This entry records calculated distance to the site's neighbours and change in volume per atom for 13 point defects in crystals that contain potassium. All values were obtained with MACE-MPA-0 as implemented in MACE 0.3.16.

```
crystal	crystal structure	defect	mean distance to neighbours (Å)	change in volume (%)
KI	Immm	6.25% Te, −2.25% biaxial strain in the (110) plane	3.440	0.6
KYSO	Pmm2	12.5% Cl	2.777	4.9
KY2CuS4	Cmcm	Pb-doped, cell of 32 atoms	2.722	3.5
K5NaSb2O8	P2	6.25% N	2.160	0.7
KLaTi2O6	Amm2	Cl-doped, cell of 30 atoms	2.373	6.3
K5AuAs2	P6_3/mmc	Se-doped, cell of 32 atoms	2.566	-0.2
Rb2KCrF6	Fm-3m	In-doped, cell of 40 atoms	2.095	2.5
KNaLi2Se2	P4mm	Sb-doped, cell of 24 atoms	2.863	4.7
KYS2	R-3m	P-doped, cell of 52 atoms	2.746	0.6
K5Sr2As3	I4/mmm	Se-doped, cell of 30 atoms	3.698	-0.3
KNbO3	R3m	Zr-doped, cell of 35 atoms	2.054	1.4
KNaMg2As2	Pmm2	12.5% Ge, −1.5% biaxial strain in the (100) plane	2.736	0.6
KLaSiS4	P2_1/m	12.5% Cl	2.387	-0.4
```

The change in volume per atom ranges from -0.4 % for KLaSiS4 with 12.5% Cl to 6.3 % for Cl-doped KLaTi2O6. The table does not suggest any clear connection between the distance to the site's neighbours and the change in volume per atom.